## Computed net spin moment per atom and degree of spin polarisation near the Fermi level of crystals of three elements

For 8 crystals of three elements, net spin moment per atom and degree of spin polarisation near the Fermi level were calculated with PBE in VASP. The table sums up what came out. Structural relaxation was done separately and earlier, with PBEsol. The average atomic mass needs no calculation of this kind, since the formula fixes it.

\begin{tabular}{lrrrr}
\hline
crystal & structure & net moment per atom (μB) & mean atomic mass (u) & degree of spin polarisation (\%) \\
\hline
Mn2FeCo & P4/mmm & 1.75 & 56.16 & 76.2 \\
FeCo2Ni3 & C2/m & 1.31 & 58.30 & 72.4 \\
Co2Ni3Cu & C2/m & 0.83 & 59.58 & 61.9 \\
CoPdGe2 & Pmm2 & 0.07 & 77.65 & 56.9 \\
CrCoSb4 & P2/m & 0.32 & 99.66 & 53.1 \\
Mn2FePd & P4/mmm & 1.97 & 68.04 & 48.0 \\
TaCrC2 & R-3m & 0.43 & 64.24 & 22.3 \\
FePt3B4 & Pm & 0.10 & 85.54 & 2.6 \\
\hline
\end{tabular}

- Of all the crystals listed, Mn2FeCo has the highest degree of spin polarisation near the Fermi level (76.2 %) and FePt3B4 the lowest (2.6 %).
- Sorting by mean atomic mass mostly sorts by degree of spin polarisation near the Fermi level in reverse: crystals with a higher mean atomic mass generally show a lower degree of spin polarisation near the Fermi level.
- CoPdGe2 and TaCrC2 are a case where it does not hold. CoPdGe2 has 77.65 u for mean atomic mass and TaCrC2 has 64.24 u, yet the degree of spin polarisation near the Fermi level of CoPdGe2 is higher, at 56.9 % against 22.3 %.
- If we split the table, the 5 crystals that contain cobalt come to 64.1 % on average for degree of spin polarisation near the Fermi level, and the remaining ones to 24.3 %.